## Summary of change in volume per atom and density of states near the Fermi level across point defects in crystals that contain zirconium

I've put the change in volume per atom and density of states near the Fermi level of 15 point defects in crystals that contain zirconium into the table below. The figures come from r2SCAN calculations run in the unnamed code.

\begin{tabular}{lrrrr}
\hline
crystal & crystal structure & defect & change in volume (\%) & DOS within 0.4 eV of the Fermi level (states/eV per atom) \\
\hline
ZrAl3 & I4/mmm & 12.5\% W & -2.0 & 0.283 \\
Zr5Ga2C3 & R-3m & Al-doped, cell of 30 atoms & 0.4 & 0.297 \\
Ba3ZrNb2O9 & P-3m1 & 16.7\% Bi & 3.3 & 0.189 \\
Zr4Hf3N7 & C2/m & C-doped, cell of 28 atoms & 0.6 & 0.298 \\
ZrTiSi2Ge2 & C2 & Cu-doped, cell of 36 atoms & 0.3 & 0.401 \\
Zr2Fe & I4/mcm & Al-doped, cell of 24 atoms & 2.1 & 0.966 \\
ZrHfC & Pmn2\_1 & Mo-doped, cell of 24 atoms & -1.8 & 0.536 \\
ZrTa5C6 & P-3m1 & S-doped, cell of 48 atoms & 1.9 & 0.272 \\
ZrHf4Ti2IrSi8 & Pm & Al-doped, cell of 32 atoms & 0.5 & 0.394 \\
ZrTe & WC type & I-doped, cell of 36 atoms & 0.2 & 0.332 \\
ZrNi3 & P6\_3/mmc & Al-doped, cell of 24 atoms & 1.9 & 0.462 \\
Zr2TaNb5N5 & Pmm2 & Sn-doped, cell of 26 atoms & 1.6 & 0.538 \\
ZrTi2NbSi8 & Cm & Ge-doped, cell of 48 atoms & 0.4 & 0.321 \\
ZrHf3Nb4N8 & P-6m2 & O-doped, cell of 32 atoms & 0.2 & 0.349 \\
Zr4HfC2N3 & R3m & B-doped, cell of 30 atoms & 0.8 & 0.247 \\
\hline
\end{tabular}

The density of states near the Fermi level does not follow the change in volume per atom in any clear way in this set.